**Computed Fermi velocity and density of states near the Fermi level for crystals that contain carbon**

We calculated the Fermi velocity and density of states near the Fermi level of 6 crystals that contain carbon with vdW-DF, using SIESTA, and list them in the following table. Lattice parameters and atomic positions were fixed at the values from an r2SCAN relaxation. The mean atomic mass was obtained from the formula of each crystal, not calculated.

<table>
<tr><th>crystal</th><th>structure</th><th>mean Fermi velocity (×10⁵ m/s)</th><th>mean atomic mass (u)</th><th>DOS within 0.2 eV of the Fermi level (states/eV per atom)</th></tr>
<tr><td>TaSiC2</td><td>Pmm2</td><td>4.2</td><td>58</td><td>0.343</td></tr>
<tr><td>TiVC2</td><td>R-3m</td><td>4.0</td><td>31</td><td>0.426</td></tr>
<tr><td>HfSiC2</td><td>Pmm2</td><td>5.8</td><td>58</td><td>0.371</td></tr>
<tr><td>GeSiC2</td><td>Pmm2</td><td>7.0</td><td>31</td><td>0.297</td></tr>
<tr><td>TiSiC2</td><td>Pmm2</td><td>4.6</td><td>25</td><td>0.396</td></tr>
<tr><td>SiSnC2</td><td>Pmm2</td><td>6.2</td><td>43</td><td>0.314</td></tr>
</table>

Values of Fermi velocity range from 4.0 ×10⁵ m/s for TiVC2 to 7.0 ×10⁵ m/s for GeSiC2. In most cases, the higher the Fermi velocity, the lower the density of states near the Fermi level. Compared with TaSiC2, HfSiC2 has a higher Fermi velocity (5.8 ×10⁵ m/s versus 4.2 ×10⁵ m/s) and yet a higher density of states near the Fermi level (0.371 states/eV per atom versus 0.343 states/eV per atom).